This table holds calculated effective hole mass, effective electron mass and volume per atom for 10 crystals that contain silver. The method was PBEsol, and the program was VASP 6.6.1. The mean atomic mass is not a calculated result. It follows from the formula.

| crystal | structure | hole mass (mₑ) | electron mass (mₑ) | mean atomic mass (u) | volume per atom (Å³) |
|---|---|---|---|---|---|
| Ag2WSnO6 | R-3 | 1.967 | 0.6 | 61.4 | 11.9 |
| ZrAg2WO6 | R-3 | 1.739 | 0.5 | 58.7 | 12.2 |
| SrAgPO4 | Cmcm | 1.462 | 0.4 | 41.5 | 13.9 |
| Zr2Zn2Cu3AgSe8 | C2 | 0.792 | 0.6 | 77.7 | 22.9 |
| MgAg2SnS4 | I-4 | 0.360 | 0.1 | 60.9 | 23.2 |
| CuAgBrCl | P3m1 | 0.490 | 0.1 | 71.7 | 23.3 |
| Ag2SnCl6 | Fm-3m | 1.232 | 0.4 | 60.8 | 23.8 |
| Al3InAg4Se8 | C2 | 0.272 | 0.1 | 78.7 | 24.8 |
| Al3GaAg4Te4Se4 | C2 | 0.216 | 0.1 | 88.0 | 26.9 |
| CsKAgBiI2Br4 | I-4m2 | 0.304 | 0.3 | 106.2 | 37.1 |

The volume per atom spans from 11.9 Å³ for Ag2WSnO6 to 37.1 Å³ for CsKAgBiI2Br4. In most cases, where the volume per atom is larger, the effective hole mass is smaller. Ag2SnCl6 goes against this. Its volume per atom is larger than that of MgAg2SnS4 (23.8 Å³ against 23.2 Å³). Yet its effective hole mass is larger (1.232 mₑ against 0.360 mₑ). Group 1: the 3 crystals that contain oxygen, mean volume per atom 12.7 Å³. Group 2: all others, mean volume per atom 26.0 Å³.